**Screening results: work function, band gap and surface energy for films that contain arsenic**

Using VASP with PBEsol, we computed the work function, band gap and surface energy for a set of 15 films that contain arsenic, listed in the table that follows.

<table>
<tr><th>crystal</th><th>crystal structure</th><th>film</th><th>work function (eV)</th><th>band gap (eV)</th><th>surface energy (J/m²)</th></tr>
<tr><td>BaNi2As2(001)</td><td>C2/m</td><td>7.8 Å</td><td>4.09</td><td>0.000</td><td>0.73</td></tr>
<tr><td>CeGaNi2As(100)</td><td>I4mm</td><td>8.1 Å</td><td>4.02</td><td>0.000</td><td>1.48</td></tr>
<tr><td>Ta2AsP(010)</td><td>Imm2</td><td>6.8 Å</td><td>4.78</td><td>0.000</td><td>2.74</td></tr>
<tr><td>Cr2AlAs(100)</td><td>P2_1</td><td>4.7 Å</td><td>4.41</td><td>0.000</td><td>1.57</td></tr>
<tr><td>RuAsP(100)</td><td>Pmn2_1</td><td>5.8 Å</td><td>4.71</td><td>0.000</td><td>1.85</td></tr>
<tr><td>LaNi2As2(101)</td><td>I4/mmm</td><td>3.8 Å</td><td>4.49</td><td>0.000</td><td>1.10</td></tr>
<tr><td>NiRhAs(100)</td><td>P4/nmm</td><td>12.4 Å</td><td>4.93</td><td>0.000</td><td>1.77</td></tr>
<tr><td>TaAs2(110)</td><td>C2/m</td><td>6.2 Å</td><td>4.97</td><td>0.000</td><td>1.55</td></tr>
<tr><td>SrAu2As2(100)</td><td>P4/nmm</td><td>6.8 Å</td><td>4.29</td><td>0.000</td><td>0.62</td></tr>
<tr><td>AlInAs2(10-10)</td><td>P-3m1</td><td>13.3 Å</td><td>5.09</td><td>0.000</td><td>0.65</td></tr>
<tr><td>SnAs(110)</td><td>rock salt</td><td>4.0 Å</td><td>4.96</td><td>0.000</td><td>0.48</td></tr>
<tr><td>BaCo2As2(101)</td><td>I4/mmm</td><td>7.3 Å</td><td>3.82</td><td>0.000</td><td>1.05</td></tr>
<tr><td>Co2AsI(11-20)</td><td>P-6m2</td><td>5.4 Å</td><td>4.83</td><td>0.000</td><td>0.62</td></tr>
<tr><td>TaGaAs(001)</td><td>C2</td><td>18.0 Å</td><td>4.21</td><td>0.000</td><td>1.75</td></tr>
<tr><td>Fe2As(100)</td><td>P4/nmm</td><td>5.4 Å</td><td>4.59</td><td>0.000</td><td>1.83</td></tr>
</table>

In this table, the surface energy and the work function show no clear relation to each other. The highest surface energy belongs to Ta2AsP(010) and the lowest surface energy to SnAs(110), with 2.74 J/m² and 0.48 J/m² respectively. Averaged over the 3 crystals that contain tantalum, the surface energy is 2.01 J/m². For the others it is 1.15 J/m².